For this sheet I ran PBE+D3(BJ) calculations in GPAW on 17 crystals of space group Pm. The table gives the resulting mean nearest-neighbour distance, formation energy and density. I obtained the mean atomic mass from the formula of each crystal, not from the calculations.

```
crystal        mean nearest-neighbour distance (Å)  formation energy (eV/atom)  mean atomic mass (u)  density (g/cm³)
ReWMo2S8                                      2.39                     −0.8499                  68.2            6.633
Hf2I3Br3                                      2.76                     −1.3791                 122.2            6.055
HfSnP2I2                                      2.69                     −0.4910                 102.2            6.125
TaWMo2Te8                                     2.74                     −0.2486                 131.5            8.982
Na2PH2Cl                                      2.09                     −0.6524                  19.1            1.949
W2Mo2Te7Se                                    2.69                     −0.2215                 127.6            8.892
Zr2Sn2Se3S5                                   2.56                     −0.9561                  68.1            4.832
NbWMo2Te8                                     2.74                     −0.2701                 124.1            8.502
AlGaIn2Te2Se2                                 2.58                     −0.3829                  92.4            5.206
MgSn5O6                                       2.09                     −1.4210                  59.5            5.480
Ga4Te2SeS                                     2.48                     −0.4584                  80.6            5.045
Nb2W2TeSeS6                                   2.45                     −0.9186                  79.4            6.881
Al7GaTe3Se3S2                                 2.47                     −0.5397                  58.9            3.787
Nb2W2Te3Se5                                   2.61                     −0.5196                 110.9            8.349
TiSnSeS3                                      2.49                     −0.8525                  57.0            4.468
W3MoTe7Se                                     2.71                     −0.1606                 135.0            9.398
Nb2Bi2Te3Se5                                  2.67                     −0.3669                 115.1            6.926
```

Crystals with a higher density mostly have a higher mean atomic mass as well. Not every pair follows this. For ReWMo2S8 the density is 6.633 g/cm³ and for AlGaIn2Te2Se2 it is 5.206 g/cm³, so ReWMo2S8 has the higher density, yet the mean atomic mass of ReWMo2S8, 68.2 u, is lower than that of AlGaIn2Te2Se2, 92.4 u.

Density is mean atomic mass over volume per atom. The mean mass is higher for AlGaIn2Te2Se2, but its volume per atom of 29.5 Å³ exceeds the 17.1 Å³ of ReWMo2S8 by enough to make AlGaIn2Te2Se2 less dense. The same happens for Nb2W2TeSeS6 and Hf2I3Br3. Of the two, Nb2W2TeSeS6 has the higher density (6.881 g/cm³, compared with 6.055 g/cm³ for Hf2I3Br3), and still its mean atomic mass, 79.4 u, is lower than the 122.2 u I get for Hf2I3Br3. I find Hf2I3Br3 less dense than Nb2W2TeSeS6 despite its heavier atoms. This follows from the room each atom occupies, 33.5 Å³ in Hf2I3Br3 against 19.2 Å³ in Nb2W2TeSeS6. The density ranges from 1.949 g/cm³ for Na2PH2Cl up to 9.398 g/cm³ for W3MoTe7Se.

Some of these crystals exist only on paper, and calculations like mine do not show which of them can be made.